**Results: volume per atom, minimum direct gap and c-axis lattice thermal conductivity at 300 K of crystals of space group P-3m1 that contain sulfur**

In the table, 6 crystals of space group P-3m1 that contain sulfur are listed together with their volume per atom, minimum direct gap and c-axis lattice thermal conductivity at 300 K, obtained from r2SCAN calculations performed in VASP.

| crystal | volume per atom (Å³) | minimum direct gap (eV) | c-axis lattice thermal conductivity at 300 K (W/(m K)) |
|---|---|---|---|
| LiIrS2 | 15.858 | 1.6 | 2 |
| Mg2ZnS3 | 17.085 | 2.7 | 2 |
| NaIrS2 | 17.955 | 1.6 | 3 |
| KIrS2 | 20.398 | 1.7 | 4 |
| Ca2MgS3 | 21.213 | 3.8 | 11 |
| Sr2CaS3 | 26.138 | 3.4 | 7 |

A broad positive relation between c-axis lattice thermal conductivity at 300 K and volume per atom is observed: a higher c-axis lattice thermal conductivity at 300 K mostly goes with a larger volume per atom. A counterexample is Ca2MgS3, whose c-axis lattice thermal conductivity at 300 K (11 W/(m K)) is higher than that of Sr2CaS3 (7 W/(m K)) but whose volume per atom (21.213 Å³) is smaller than the value for Sr2CaS3 (26.138 Å³).